## The band gap and ionisation energy of films with (10-11) faces

The table lists the band gap and ionisation energy of 8 films with (10-11) faces, calculated with HSE06@PBE in GPAW 26.7.0. All structures had been relaxed with PBE prior to these calculations.

```
crystal          crystal structure              film  band gap (eV)  ionisation energy (eV)
C(10-11)                  P6_3/mmc  16.4 Å, H-capped          2.777                   3.494
In2O3(10-11)                  R-3c             6.9 Å          2.862                   9.076
Al2O3(10-11)                  R-3c             6.0 Å          6.605                   9.377
CaZn2As2(10-11)              P-3m1             6.4 Å          1.628                   5.164
Rb2O(10-11)                   R-3m            10.9 Å          1.582                   2.909
Ga2O3(10-11)                  R-3c             4.2 Å          3.855                   8.442
AlGaO3(10-11)                  R-3             8.1 Å          4.363                   8.617
LiNbO3(10-11)                  R-3            17.3 Å          5.590                   8.597
```

Crystals with a larger band gap tend to have a higher ionisation energy as well. LiNbO3(10-11) departs from this trend: its band gap of 5.590 eV exceeds the 2.862 eV of In2O3(10-11), yet its ionisation energy of 8.597 eV is lower than the 9.076 eV of In2O3(10-11). Al2O3(10-11) has the highest ionisation energy in the table at 9.377 eV, while Rb2O(10-11) has the lowest at 2.909 eV.